The values in this table are Young's modulus and volume per atom for 10 crystals that contain arsenic, calculated in UPET 0.3.1 at the PET-OMat-S level.

```
crystal        structure  Young's modulus (GPa)  volume per atom (Å³)
CsY2AsC             P4mm                     35                34.857
InAs            wurtzite                     64                29.692
Mg4SiSn3As8         P3m1                     41                27.682
GaInAs2            P-4m2                     74                26.691
Al2Ga3In5As10         Pm                     77                26.560
ZnAsS               Pnma                     50                22.703
La2AlCo2As          P4mm                     63                21.279
In8AsN7             Fmm2                    122                17.397
Ga6AsN5               Cm                    189                13.350
Al4Ga4AsN7            Cm                    217                12.390
```

Of all the entries, Al4Ga4AsN7 comes out with the highest Young's modulus (217 GPa) and CsY2AsC with the lowest (35 GPa). Crystals with a higher Young's modulus tend to have a smaller volume per atom, though this is a tendency rather than a strict rule. InAs and ZnAsS are a case where the trend breaks. Although InAs has the higher Young's modulus, at 64 GPa versus 50 GPa, its volume per atom is larger, at 29.692 Å³ versus 22.703 Å³. Averaged over the 3 entries that contain nitrogen, the Young's modulus is 176 GPa, compared with 58 GPa for the remaining ones.